The table lists 10 point defects in crystals that contain titanium with their density of states near the Fermi level, distance to the site's neighbours and change in volume per atom. Every value comes from my r2SCAN calculations in VASP 6.6.1.

\begin{tabular}{lrrrrr}
\hline
crystal & crystal structure & defect & DOS within 0.4 eV of the Fermi level (states/eV per atom) & mean distance to neighbours (Å) & change in volume (\%) \\
\hline
Ti3Sb & Pm-3n & Sn-doped, cell of 32 atoms & 1.401 & 2.9334 & 0.16 \\
Ti4AlAsC2 & P-6m2 & Ga-doped, cell of 32 atoms & 0.470 & 2.9981 & -0.19 \\
Ti2InC & P6\_3/mmc & 25\% Ag & 0.455 & 3.0330 & -1.50 \\
Ti8Al4CN3 & P-3m1 & 8.33\% Ga & 0.419 & 2.9155 & -0.12 \\
TiNbCN & R3m & 25\% Cl & 0.410 & 2.4348 & 6.70 \\
TiTaAlC & P-3m1 & Mo-doped, cell of 32 atoms & 0.339 & 2.1155 & -0.67 \\
Ti3Al2W3C4 & P-3m1 & 16.7\% Fe & 0.337 & 2.9084 & -0.15 \\
ZrHfTiN3 & P3m1 & Nb-doped, cell of 24 atoms & 0.332 & 2.2349 & 0.80 \\
HfTiCN & Pm & 12.5\% Cl & 0.316 & 2.4813 & 2.95 \\
TiC & rock salt & N-doped, cell of 32 atoms & 0.144 & 2.1633 & -0.42 \\
\hline
\end{tabular}

The spread in distance to the site's neighbours is set by Ti2InC with 25% Ag, at 3.0330 Å, and Mo-doped TiTaAlC, at 2.1155 Å. Where the density of states near the Fermi level is higher, the distance to the site's neighbours is mostly larger as well. An exception I noticed is Mo-doped TiTaAlC: its density of states near the Fermi level of 0.339 states/eV per atom is above the 0.316 states/eV per atom of HfTiCN with 12.5% Cl, but its distance to the site's neighbours, 2.1155 Å, is smaller than the 2.4813 Å I get for HfTiCN with 12.5% Cl. I find almost equal densities of states near the Fermi level for Mo-doped TiTaAlC and Ti3Al2W3C4 with 16.7% Fe, 0.339 states/eV per atom and 0.337 states/eV per atom, yet the distance to the site's neighbours is 2.1155 Å for one and 2.9084 Å for the other.